Each row gives the calculated mean nearest-neighbour distance, maximum zone-centre phonon frequency without LO shift and minimum direct gap for one of 13 crystals of two elements. The calculations used PBE, run in GPAW.

| crystal | structure | mean nearest-neighbour distance (Å) | max. phonon at Γ, no LO shift (cm⁻¹) | minimum direct gap (eV) |
|---|---|---|---|---|
| Si3C5 | P-43m | 1.7458 | 883.6 | 1.405 |
| GeF2 | Pnma | 1.9620 | 519.3 | 4.003 |
| ZnO | P6_422 | 2.0303 | 539.2 | 0.710 |
| BeS | zinc blende | 2.1160 | 559.2 | 5.588 |
| CsO | Immm | 2.2428 | 787.3 | 1.722 |
| CdP2 | Pna2_1 | 2.3172 | 446.8 | 1.674 |
| CdF2 | fluorite | 2.3696 | 283.8 | 3.420 |
| Ga2S3 | R-3c | 2.4288 | 354.0 | 0.444 |
| BaS2 | C2/c | 2.4804 | 448.6 | 1.581 |
| CuBr | wurtzite | 2.4842 | 163.5 | 0.439 |
| ZnSe | P6_422 | 2.5197 | 218.8 | 0.526 |
| GeS | R3m | 2.5580 | 201.9 | 0.485 |
| Mg2Ge | antifluorite | 2.7805 | 248.2 | 0.967 |

Where the mean nearest-neighbour distance is larger, the maximum zone-centre phonon frequency without LO shift is mostly lower. An exception is CsO. With a larger mean nearest-neighbour distance than GeF2 (2.2428 Å and 1.9620 Å), it has the higher maximum zone-centre phonon frequency without LO shift (787.3 cm⁻¹ and 519.3 cm⁻¹). Si3C5 shows the highest maximum zone-centre phonon frequency without LO shift of the set, 883.6 cm⁻¹, and CuBr the lowest, 163.5 cm⁻¹.